The table below lists the surface energy and density of states near the Fermi level of 7 films that contain tantalum. All values were calculated with PBEsol in GPAW.

\begin{tabular}{lrrrr}
\hline
crystal & crystal structure & film & surface energy (J/m²) & DOS within 0.2 eV of the Fermi level (states/eV per atom) \\
\hline
TaTeS(001) & I-4m2 & 10.4 Å & 0.41 & 0.3 \\
TaP4(001) & C2/c & 5.5 Å & 0.89 & 0.3 \\
YTaSi2(010) & Pmc2\_1 & 15.9 Å & 1.74 & 0.5 \\
TaVC2(110) & P4/mmm & 4.3 Å & 1.81 & 0.5 \\
HfTaSi(010) & Pnma & 5.4 Å & 2.84 & 0.9 \\
TaW(100) & C2/m & 11.2 Å & 3.76 & 1.0 \\
Ta2C(10-10) & CdI2 type & 16.1 Å & 3.97 & 0.6 \\
\hline
\end{tabular}

When we compare density of states near the Fermi level and surface energy, we find that the two tend to rise together: a higher density of states near the Fermi level mostly goes with a higher surface energy. Not every crystal fits this picture. For HfTaSi(010) the density of states near the Fermi level is 0.9 states/eV per atom, which is higher than the 0.6 states/eV per atom of Ta2C(10-10), but for Ta2C(10-10) the surface energy is 3.97 J/m², and that of HfTaSi(010), 2.84 J/m², is lower.